## Crystals that contain nickel: density and formation energy

The density and formation energy shown here were calculated for 19 crystals that contain nickel with VASP at the SCAN level.

<table>
<tr><th>crystal</th><th>density (g/cm³)</th><th>formation energy (eV/atom)</th></tr>
<tr><td>CoNi3Si8 (R-3m)</td><td>5.005</td><td>-0.3962</td></tr>
<tr><td>NiP2 (Pa-3)</td><td>5.047</td><td>-0.4319</td></tr>
<tr><td>AlNi (CsCl type)</td><td>6.109</td><td>-0.7860</td></tr>
<tr><td>NbAl5Ni4 (P4/mmm)</td><td>6.114</td><td>-0.7159</td></tr>
<tr><td>Al3NiCuRu (P3m1)</td><td>6.764</td><td>-0.6683</td></tr>
<tr><td>Nb2NiSi2 (Immm)</td><td>7.074</td><td>-0.7436</td></tr>
<tr><td>Al2NiRh (Heusler)</td><td>7.232</td><td>-1.0069</td></tr>
<tr><td>ScNi2Sn (Heusler)</td><td>7.894</td><td>-0.5850</td></tr>
<tr><td>Ti2Al2NiCu2Pt (P-4m2)</td><td>8.265</td><td>-0.7567</td></tr>
<tr><td>Ni2SbAs (P-6m2)</td><td>8.506</td><td>-0.2902</td></tr>
<tr><td>ZrInNi2 (P6_3/mmc)</td><td>8.551</td><td>-0.4756</td></tr>
<tr><td>SrNiWPbO6 (F-43m)</td><td>8.578</td><td>-2.2135</td></tr>
<tr><td>ZrNi2Sb (P6_3/mmc)</td><td>8.790</td><td>-0.6535</td></tr>
<tr><td>Ti4NiPt3Ge4 (R3m)</td><td>9.419</td><td>-1.0845</td></tr>
<tr><td>Ni3Ge (Cu3Au type)</td><td>9.504</td><td>-0.2920</td></tr>
<tr><td>InNiBi (half-Heusler)</td><td>9.909</td><td>-0.0312</td></tr>
<tr><td>Ni2AgSn (F-43m)</td><td>9.916</td><td>0.1585</td></tr>
<tr><td>NiAuPdSn (P3m1)</td><td>11.275</td><td>-0.0826</td></tr>
<tr><td>Hf4NiPt3Ge4 (R3m)</td><td>12.629</td><td>-1.1662</td></tr>
</table>

No crystal in the table exceeds the formation energy of Ni2AgSn, 0.1585 eV/atom, and none falls below that of SrNiWPbO6, -2.2135 eV/atom. Density and formation energy do not appear to be linked in any clear way here.

Splitting the table by whether the crystals contain tin gives a mean formation energy of -0.1697 eV/atom for those 3 and -0.7320 eV/atom for the others. ZrInNi2 and SrNiWPbO6 have nearly the same density (8.551 g/cm³ and 8.578 g/cm³) but clearly different formation energies (-0.4756 eV/atom and -2.2135 eV/atom).